For 16 crystals that contain selenium, the shear modulus, longitudinal speed of sound and transverse speed of sound given below were obtained from PBEsol calculations carried out in Quantum ESPRESSO. Of the quantities in the table, the mean atomic mass alone is fixed by the formula and is not a calculated result.

```
crystal      structure  shear modulus (GPa)  longitudinal speed of sound (km/s)  mean atomic mass (u)  transverse speed of sound (km/s)
HgCdSe2          P-4m2                   14                                3.22                117.74                              1.45
Mg3HgSe4         P-43m                   15                                3.85                 73.67                              1.79
SiSe2         P4_12_12                   17                                3.29                 62.01                              2.01
ZnCdTeSe          Pmm2                   19                                3.67                 96.09                              1.83
MgZnSe2            R3m                   20                                4.38                 61.91                              2.16
BaPbSe2         P4/mmm                   23                                3.41                125.62                              1.87
Pb4Te3Se         Pm-3m                   28                                3.18                161.32                              1.82
GaCuSe2          I-42d                   31                                4.48                 72.80                              2.33
Pb4SeS3          Pm-3m                   31                                3.56                125.49                              2.00
Ca2MgSe3          Immm                   35                                5.06                 56.90                              2.97
ScRhSe    half-Heusler                   41                                5.10                 75.61                              2.41
ScSe         rock salt                   44                                5.36                 61.96                              2.90
La4SeSO4          C2/m                   52                                5.33                 73.07                              2.91
ZrSiSe          P4/nmm                   82                                6.09                 66.09                              3.66
Sc2SeN          P4/mmm                   88                                7.09                 45.72                              4.25
FeSeS         P2_12_12                  116                                6.91                 55.63                              4.26
```

A higher shear modulus is, for most entries, accompanied by a higher transverse speed of sound. Compared with SiSe2, Pb4Te3Se combines a higher shear modulus (28 GPa versus 17 GPa) with a lower transverse speed of sound (1.82 km/s versus 2.01 km/s), contrary to the tendency stated above.

Pb4SeS3 and MgZnSe2 form another such case. With 31 GPa, Pb4SeS3 has a higher shear modulus than MgZnSe2 with 20 GPa, but its transverse speed of sound is lower, at 2.00 km/s against 2.16 km/s. Averaged over the 3 crystals that contain sulfur, the shear modulus is 66 GPa. For the remaining crystals the mean is 35 GPa.